Volume per atom and band gap for crystals of three elements

We calculated the volume per atom and band gap of 16 crystals of three elements with BLYP, using the unnamed code, and the results are listed below.

```
crystal	volume per atom (Å³)	band gap (eV)
In3As2P (Imm2)	30.3	0.0
Ga3As2P (Imm2)	24.0	0.0
Al3As2P (Imm2)	23.3	1.8
LaAgO2 (P6_3/mmc)	20.5	2.8
BaZrN2 (P4/nmm)	19.2	1.2
Li9Bi2Sb (Immm)	19.1	0.7
AlPO4 (I-4)	16.7	5.6
Al2AsN (Cm)	16.2	1.3
GaPO4 (I-4)	16.2	4.5
Zn3CdO4 (Pm)	13.8	0.4
KTaO3 (cubic perovskite)	13.4	2.1
LiTaO3 (cubic perovskite)	12.7	2.4
ZrHf3O8 (P-42m)	11.8	4.4
Hf3SnO8 (P-43m)	11.7	3.7
BPO4 (I-4)	11.3	7.2
MgSiO3 (R-3)	9.2	5.8
```

Crystals that contain oxygen (10 of them) have a mean band gap of 3.9 eV, whereas the other crystals average 0.8 eV. Crystals with a larger band gap tend to have a smaller volume per atom, though not in every case. An example that breaks the pattern: LaAgO2 (band gap 2.8 eV, volume per atom 20.5 Å³) and Zn3CdO4 (band gap 0.4 eV, volume per atom 13.8 Å³). Although the band gap of LaAgO2 is larger, its volume per atom is larger. Likewise, AlPO4 and LiTaO3 do not follow the pattern. Although the band gap of AlPO4 (5.6 eV) is larger than that of LiTaO3 (2.4 eV), the volume per atom of AlPO4 (16.7 Å³) is larger than that of LiTaO3 (12.7 Å³).